Calculated lattice parameter c and formation energy of crystals of the CdI2 type

Calculations with rVV10 in VASP 6.6.1 yielded the lattice parameter c and formation energy of 8 crystals of the CdI2 type, which are listed below.

```
crystal,c (Å),formation energy (eV/atom)
ReTe2,6.2861,0.3412
CrTe2,6.1737,-0.1280
WTe2,7.2044,0.2220
Se2C,6.1096,1.3994
VTe2,6.5523,-0.2342
ZrTe2,6.7542,-0.8355
HfS2,5.8420,-1.7049
MoSe2,6.5698,-0.3648
```

The highest formation energy in the table is that of Se2C, at 1.3994 eV/atom, whereas HfS2, at -1.7049 eV/atom, has the lowest. We find no systematic dependence of the formation energy on the lattice parameter c among these crystals.